Computed mean nearest-neighbour distance, surface energy, work function and density of states near the Fermi level of films with (100) faces that contain nitrogen

Below are mean nearest-neighbour distance, surface energy, work function and density of states near the Fermi level for 13 films with (100) faces that contain nitrogen. Every value comes from PBEsol calculations done in VASP 6.6.1.

| crystal | crystal structure | film | mean nearest-neighbour distance (Å) | surface energy (J/m²) | work function (eV) | DOS within 0.2 eV of the Fermi level (states/eV per atom) |
|---|---|---|---|---|---|---|
| Ta3NbN4(100) | Imm2 | 4.4 Å | 2.10 | 3.4 | 4.1 | 0.91 |
| TiRuMo2N2(100) | Imm2 | 6.3 Å | 2.05 | 2.0 | 4.1 | 0.65 |
| HfMoN2(100) | Pnnm | 10.1 Å | 2.16 | 2.3 | 4.1 | 0.65 |
| Ti2Mo2CN(100) | I-4m2 | 6.3 Å | 2.00 | 2.2 | 4.1 | 0.81 |
| TaVN2(100) | Imm2 | 4.3 Å | 2.01 | 3.4 | 4.0 | 1.01 |
| Ti4CN(100) | I-4m2 | 6.2 Å | 2.03 | 2.1 | 3.6 | 0.74 |
| HfTiN(100) | Pmn2_1 | 4.7 Å | 2.01 | 2.7 | 3.5 | 1.00 |
| Nb3MoCN2(100) | I4mm | 8.7 Å | 2.10 | 1.7 | 3.5 | 0.62 |
| Zr2N(100) | rutile | 5.4 Å | 2.19 | 2.5 | 3.5 | 1.30 |
| ZrTiN(100) | Pmn2_1 | 4.7 Å | 2.01 | 2.5 | 3.4 | 1.01 |
| ZrHfTi2N4(100) | I4/mmm | 4.4 Å | 2.11 | 1.6 | 2.6 | 0.50 |
| CaN2(100) | I4/mmm | 8.9 Å | 1.61 | 0.7 | 2.6 | 0.55 |
| ZrTi2N3(100) | C2/m | 6.5 Å | 2.08 | 1.3 | 2.5 | 0.41 |

Set side by side, density of states near the Fermi level and surface energy mostly move in the same direction, a higher density of states near the Fermi level going with a higher surface energy. Not every pair follows the tendency. The density of states near the Fermi level of Zr2N(100) is higher than that of Ta3NbN4(100) (1.30 states/eV per atom versus 0.91 states/eV per atom), while its surface energy of 2.5 J/m² is lower than the 3.4 J/m² of Ta3NbN4(100).